Net spin moment per atom and formation energy calculated for crystals that contain nickel

The following table gives net spin moment per atom and formation energy for 6 crystals that contain nickel. The values were obtained with PBE, as implemented in GPAW 26.7.0. Unlike the other columns, the mean atomic mass requires no calculation beyond the formula.

| crystal | structure | net moment per atom (μB) | formation energy (eV/atom) | mean atomic mass (u) |
|---|---|---|---|---|
| Ti2Ta2Co5Ni | P4/mmm | 0.37 | -0.217 | 81.1 |
| Sc2NiSe4 | spinel | 0.23 | -1.173 | 66.4 |
| MnAlInNi | P4mm | 0.64 | -0.183 | 63.9 |
| MnFe3Ni4 | I4/mmm | 1.67 | -0.033 | 57.2 |
| Fe2Ni2N | P4/mmm | 1.26 | 0.036 | 48.6 |
| FeNiB | Amm2 | 0.66 | -0.245 | 41.8 |

Of the crystals listed, Fe2Ni2N has the highest formation energy (0.036 eV/atom) and Sc2NiSe4 the lowest (-1.173 eV/atom). Crystals with a higher formation energy mostly have a larger net spin moment per atom as well. Ti2Ta2Co5Ni does not follow this tendency: its formation energy is higher than that of FeNiB (-0.217 eV/atom compared with -0.245 eV/atom), yet its net spin moment per atom is smaller (0.37 μB compared with 0.66 μB). The 3 crystals that contain iron have a mean formation energy of -0.081 eV/atom. For the others, the mean is -0.524 eV/atom.